# Crystals with the antifluorite structure: effective electron mass and minimum direct gap

Each of the 7 crystals with the antifluorite structure in this table has its effective electron mass and minimum direct gap given, calculated with LDA in FLEUR. The geometries come from an earlier relaxation with PBEsol, not from the method used for the values.

| crystal | electron mass (mₑ) | minimum direct gap (eV) |
|---|---|---|
| Mg2C | 0.26 | 1.56 |
| Rb2Te | 0.28 | 1.96 |
| K2Te | 0.28 | 2.11 |
| Rb2Se | 0.29 | 1.98 |
| Rb2S | 0.32 | 2.22 |
| Rb2O | 0.33 | 2.09 |
| Li2Te | 0.35 | 3.10 |

The effective electron mass ranges from 0.26 mₑ for Mg2C up to 0.35 mₑ for Li2Te. Crystals with a larger minimum direct gap mostly have a larger effective electron mass too. K2Te and Rb2Se go against this. K2Te has the larger minimum direct gap, 2.11 eV to 1.98 eV, while its effective electron mass of 0.28 mₑ is smaller than the 0.29 mₑ of Rb2Se. Swapping one element for the next one down its group lowers the effective electron mass each time: Rb2O 0.33 mₑ, Rb2S 0.32 mₑ, Rb2Se 0.29 mₑ, Rb2Te 0.28 mₑ.